# Films with (100) faces that contain oxygen and their ionisation energy, mean nearest-neighbour distance and band gap

We report the ionisation energy, mean nearest-neighbour distance and band gap of 13 films with (100) faces that contain oxygen. The values were obtained from PBEsol calculations in GPAW.

```
crystal	crystal structure	film	ionisation energy (eV)	mean nearest-neighbour distance (Å)	band gap (eV)
TiO2(100)	C2/m	11.6 Å	6.10	1.8462	1.743
GeO2(100)	P4_2/mnm	4.4 Å	8.60	1.8331	2.553
SnSiO4(100)	I-4	13.1 Å	8.09	1.6975	2.546
BaCaZr2O6(100)	Imm2	11.7 Å	5.52	2.1010	3.823
ZrGeO4(100)	I-4m2	5.7 Å	6.40	1.8655	2.653
HfO2(100)	–	7 Å, O at the surface	5.77	2.0156	3.598
Sr2TiSnO6(100)	I4/m	5.6 Å	5.49	2.0051	3.112
Nb2O5(100)	C2/m	12.9 Å	5.84	1.8452	1.409
SiGeO4(100)	P2_1	4.3 Å	8.38	1.6638	4.048
TaAlO4(100)	C2/m	17.4 Å	7.65	1.8681	3.704
ZrTiO4(100)	Pmma	7.8 Å	6.72	1.9193	2.425
Al2O3(100)	C2/m	5.7 Å	7.03	1.7964	4.292
ZrO2(100)	P4_2/nmc	7.2 Å	5.91	2.0015	3.459
```

- On the whole, the ionisation energy and the mean nearest-neighbour distance move in opposite directions, with a higher ionisation energy mostly matching a smaller mean nearest-neighbour distance.
- ZrTiO4(100) and Nb2O5(100) run against this tendency. ZrTiO4(100) has the higher ionisation energy of the two (6.72 eV against 5.84 eV), yet its mean nearest-neighbour distance is larger (1.9193 Å against 1.8452 Å).
- Of all crystals listed, GeO2(100) has the highest ionisation energy (8.60 eV), while Sr2TiSnO6(100) has the lowest ionisation energy (5.49 eV).